This table gives the mean nearest-neighbour distance and minimum direct gap of 16 films that contain chlorine. Every value was computed with PBE using VASP 6.6.1.

| crystal | crystal structure | film | mean nearest-neighbour distance (Å) | minimum direct gap (eV) |
|---|---|---|---|---|
| CsCl(001) | rock salt | 7.1 Å | 3.449 | 4.61 |
| K2BrCl(110) | P4/mmm | 9.8 Å | 3.221 | 4.57 |
| CsNaCl2(11-20) | R-3m | 6.7 Å | 2.944 | 3.97 |
| Cs2KScCl6(110) | Fm-3m | 7.8 Å | 2.758 | 4.10 |
| Cs2SnCl6(100) | Fm-3m | 7.6 Å | 2.721 | 2.88 |
| BaSrCl2F2(110) | Imma | 6.5 Å | 2.634 | 5.01 |
| Na3Ag2Cl5(11-20) | R-3m | 4.0 Å | 2.615 | 3.04 |
| CsRbPtCl6(110) | F-43m | 11.0 Å | 2.614 | 1.91 |
| Cd2AsCl(11-20) | P3m1 | 4.5 Å | 2.563 | 2.03 |
| Ca2NCl(11-20) | P-3m1 | 5.4 Å | 2.386 | 0.49 |
| Li4BrCl3(11-20) | R-3m | 7.4 Å | 2.383 | 4.75 |
| CuAgCl2(11-20) | P3m1 | 5.9 Å | 2.326 | 1.55 |
| LiCl(110) | rock salt | 3.6 Å | 2.294 | 5.29 |
| CuCl(11-20) | wurtzite | 5.7 Å | 2.240 | 2.17 |
| LiYNCl(11-20) | R3m | 3.5 Å | 2.131 | 1.92 |
| NaLiCl2O8(010) | Amm2 | 10.2 Å | 1.580 | 5.32 |

Comparing mean nearest-neighbour distance with minimum direct gap across the entries reveals no clear pattern. At 3.449 Å, the mean nearest-neighbour distance of CsCl(001) is the largest listed. NaLiCl2O8(010) sits at the other end with 1.580 Å. CuAgCl2(11-20) and LiCl(110) have nearly the same mean nearest-neighbour distance (2.326 Å and 2.294 Å) but clearly different minimum direct gap: 1.55 eV against 5.29 eV.